Calculations with PBE in VASP 6.6.1 yield the electronic permittivity and minimum direct gap of 10 crystals that contain silicon, which the table collects.

```json
[
  {"crystal": "SiO2", "structure": "P6_322", "electronic relative permittivity": 2.147, "minimum direct gap (eV)": 5.48},
  {"crystal": "HfSi2O6", "structure": "C2", "electronic relative permittivity": 2.592, "minimum direct gap (eV)": 5.28},
  {"crystal": "TiSi2O6", "structure": "C222", "electronic relative permittivity": 2.759, "minimum direct gap (eV)": 4.10},
  {"crystal": "ZnSiCl6", "structure": "R-3", "electronic relative permittivity": 4.164, "minimum direct gap (eV)": 2.24},
  {"crystal": "HfSi2SnO8", "structure": "Pmmm", "electronic relative permittivity": 4.287, "minimum direct gap (eV)": 1.73},
  {"crystal": "SiO2", "structure": "fluorite", "electronic relative permittivity": 4.463, "minimum direct gap (eV)": 2.01},
  {"crystal": "Si3Ge3N8", "structure": "P-6", "electronic relative permittivity": 4.689, "minimum direct gap (eV)": 3.01},
  {"crystal": "SiCO4", "structure": "Cmmm", "electronic relative permittivity": 5.474, "minimum direct gap (eV)": 1.96},
  {"crystal": "ZrSi4GeN8", "structure": "I-4", "electronic relative permittivity": 5.660, "minimum direct gap (eV)": 2.32},
  {"crystal": "GeSiC2", "structure": "P-4m2", "electronic relative permittivity": 7.575, "minimum direct gap (eV)": 1.86}
]
```

The highest electronic permittivity in the table belongs to GeSiC2, the lowest electronic permittivity to SiO2 (P6_322). On the whole, a higher electronic permittivity goes with a smaller minimum direct gap. The tendency does not hold for ZrSi4GeN8 and HfSi2SnO8. Although ZrSi4GeN8 has a higher electronic permittivity (5.660, compared with 4.287), its minimum direct gap is larger: 2.32 eV against 1.73 eV.